# Outward shift of the neighbours and gap between filled and empty levels of point defects in crystals that contain tin

Each row holds one of 8 point defects in crystals that contain tin, with its outward shift of the neighbours and gap between filled and empty levels as calculated by GFN1-xTB in tblite 0.8.0.

| crystal | crystal structure | defect | mean outward shift of neighbours (Å) | gap between filled and empty levels (eV) |
|---|---|---|---|---|
| Si4SnC5 | P3m1 | Si-on-Sn antisite, cell of 40 atoms | −0.191 | 1.8 |
| Si5SnC6 | P3m1 | C-on-Si antisite (site 1 of 5), cell of 36 atoms | −0.275 | 1.8 |
| Si3Ge4Sn | P-4m2 | Ge-on-Sn antisite, cell of 32 atoms | −0.143 | 0.3 |
| Si14GeSn | P-4m2 | Si-on-Sn antisite, cell of 64 atoms | −0.194 | 0.1 |
| Ge7Sn | Pmn2_1 | Ge-on-Sn antisite, cell of 32 atoms | −0.135 | 0.0 |
| Si8GeSn | R3m | Si vacancy (site 8 of 8), cell of 29 atoms | −0.086 | 0.0 |
| Si6Ge9Sn | P3m1 | Si vacancy (site 5 of 6), cell of 47 atoms | −0.320 | 0.0 |
| Si6GeSn | R3m | Ge vacancy, cell of 31 atoms | −0.459 | 0.0 |

The table's largest outward shift of the neighbours belongs to the Si vacancy in Si8GeSn (−0.086 Å), its smallest to the Ge vacancy in Si6GeSn (−0.459 Å). In these data, the outward shift of the neighbours does not follow the gap between filled and empty levels in any clear way.